The table lists the mean nearest-neighbour distance and formation energy of 11 crystals that contain nitrogen, calculated with MACE-MPA-0 in MACE.

| crystal | structure | mean nearest-neighbour distance (Å) | formation energy (eV/atom) |
|---|---|---|---|
| LaY2N3 | P-3m1 | 2.504 | -1.5954 |
| YSc2InN4 | P2/m | 2.293 | -1.3252 |
| TaNbN2 | P-6m2 | 2.221 | -1.0920 |
| InB5Sb4N2 | P3m1 | 1.988 | 0.4443 |
| AlIn2N3 | P6_3mc | 2.035 | -0.3694 |
| Zr2Ti2NbN5 | C2/m | 2.168 | -1.5735 |
| TlGe2AsN4 | I-4 | 2.015 | 0.3987 |
| Al5Ga5C6N2 | P3m1 | 1.967 | -0.0486 |
| Hf2TiNb3N6 | P3m1 | 2.194 | -1.3959 |
| Al2Ga3InSb3N3 | P31m | 2.190 | -0.1876 |
| GaN | WC type | 2.171 | 0.2801 |

Formation energy and mean nearest-neighbour distance tend to move in opposite directions, a higher formation energy mostly paired with a smaller mean nearest-neighbour distance. Compare TaNbN2 with Zr2Ti2NbN5: formation energy -1.0920 eV/atom against -1.5735 eV/atom, mean nearest-neighbour distance 2.221 Å against 2.168 Å. The formation energy of TaNbN2 is higher, and still its mean nearest-neighbour distance is larger.

TlGe2AsN4 and Al5Ga5C6N2 also run against the tendency, since the formation energy is higher for TlGe2AsN4 (0.3987 eV/atom against -0.0486 eV/atom) but the mean nearest-neighbour distance of TlGe2AsN4 (2.015 Å) is larger than that of Al5Ga5C6N2 (1.967 Å). At 0.4443 eV/atom, the formation energy of InB5Sb4N2 is the highest in the table. At -1.5954 eV/atom, that of LaY2N3 is the lowest. The mean formation energy is -1.3538 eV/atom among the 3 crystals that contain niobium and -0.3004 eV/atom among the rest.

Such calculations leave open whether all of these crystals can be made. Several exist only on paper.